Crystals that contain nickel compared by density and mean nearest-neighbour distance

The table lists density and mean nearest-neighbour distance for 13 crystals that contain nickel, calculated at the MACE-MPA-0 level with MACE.

```
crystal               structure  density (g/cm³)  mean nearest-neighbour distance (Å)
YNiC2                      Amm2              5.7                               1.8405
CaNiH3         cubic perovskite              3.8                               1.9169
GaNi3N                    Pm-3m              7.9                               2.0531
Ca2NiWO6                   I4/m              5.7                               2.0532
NiCuSe2S2                  P2/m              5.4                               2.3073
CoNiSi4                    R-3m              4.8                               2.3194
NiPdSiGe                     Pm              7.8                               2.3776
Ti3Co2NiSi2Ge                Pm              6.2                               2.4237
AlNiCu                     I4mm              6.8                               2.4865
MnFe2CoNi8                 Pmm2              8.5                               2.4931
VNi3                     I4/mmm              8.3                               2.5102
NiRu                  CsCl type             10.6                               2.5319
CoNiSn4                  P4/nmm              8.1                               2.6866
```

Crystals with a larger mean nearest-neighbour distance mostly have a higher density as well. CoNiSi4 and GaNi3N run against this trend. The mean nearest-neighbour distance of CoNiSi4 is larger (2.3194 Å against 2.0531 Å), but its density is lower (4.8 g/cm³ against 7.9 g/cm³). Extremes of mean nearest-neighbour distance: CoNiSn4 at 2.6866 Å and YNiC2 at 1.8405 Å.